**Computed maximum gap near the Fermi level, change in volume per atom, maximum atomic spin moment and distance to the site's neighbours for a set of point defects in crystals that contain zirconium**

The table lists the maximum gap near the Fermi level, change in volume per atom, maximum atomic spin moment and distance to the site's neighbours of 9 point defects in crystals that contain zirconium, calculated with PBEsol in VASP.

```
crystal    crystal structure                      defect  max. gap near the Fermi level (eV)  change in volume (%)  max. spin moment of an atom (μB)  mean distance to neighbours (Å)
ZrMnF6                 Fm-3m  Sc-doped, cell of 32 atoms                                2.00                  -3.5                             4.485                           2.0545
CaZrTa2O8                 C2  Mo-doped, cell of 24 atoms                                2.19                  -0.3                             0.751                           1.8765
Ba2ZrHfO6             P4/mmm                     8.33% N                                2.24                   1.0                             0.495                           2.1494
Sr2ZrSnO6               I4/m                     8.33% N                                3.12                   1.0                             0.485                           2.0991
Ba2ZrSnO6             P4/mmm   P-doped, cell of 40 atoms                                0.58                   3.7                             0.302                           2.3812
CeZr3O8                 Amm2  Sc-doped, cell of 24 atoms                                1.82                  -0.3                             0.181                           2.2498
Zr3GeO8                I-42m  Lu-doped, cell of 24 atoms                                3.97                   1.6                             0.088                           2.1615
Zr2HfTiO8              P-42m   Y-doped, cell of 24 atoms                                3.41                   2.9                             0.079                           2.3232
Zr3HfO8                P-4m2                    8.33% La                                4.07                   2.3                             0.067                           2.3570
```

There is a broad tendency for the distance to the site's neighbours and the change in volume per atom to rise together, with some exceptions. The tendency does not hold for Sc-doped CeZr3O8 and Ba2ZrHfO6 with 8.33% N. Although Sc-doped CeZr3O8 has a larger distance to the site's neighbours (2.2498 Å, against 2.1494 Å for Ba2ZrHfO6 with 8.33% N), its change in volume per atom of -0.3 % is smaller than the 1.0 % of Ba2ZrHfO6 with 8.33% N. The distance to the site's neighbours is largest for P-doped Ba2ZrSnO6, at 2.3812 Å, and smallest for Mo-doped CaZrTa2O8, at 1.8765 Å.